We calculate the mean nearest-neighbour distance and formation energy of 9 crystals that contain niobium. We use PET-OMat-S and run the calculations in UPET 0.3.1. The table below shows the results.

| crystal | mean nearest-neighbour distance (Å) | formation energy (eV/atom) |
|---|---|---|
| Nb2NiPt (P2/m) | 2.692 | -0.371 |
| NbCo4W (F-43m) | 2.489 | -0.056 |
| TiNb5 (P2/m) | 2.826 | 0.007 |
| Hf4Nb2C3N3 (Pm) | 2.236 | -1.286 |
| Ta3NbC4 (C2/m) | 2.235 | -0.614 |
| ZrTi3NbN5 (I4mm) | 2.118 | -1.580 |
| Ta2Nb3Mo (P-3m1) | 2.825 | -0.025 |
| TiNbAl2 (Pmmm) | 2.821 | -0.372 |
| TaNb7N8 (Fmm2) | 2.236 | -1.154 |

The formation energy and the mean nearest-neighbour distance tend to rise together. A higher formation energy usually goes with a larger mean nearest-neighbour distance. An exception is NbCo4W against TiNbAl2. Its formation energy is higher (-0.056 eV/atom against -0.372 eV/atom), yet its mean nearest-neighbour distance is smaller (2.489 Å against 2.821 Å). The 3 crystals that contain nitrogen have a mean formation energy of -1.340 eV/atom. The others have a mean of -0.238 eV/atom.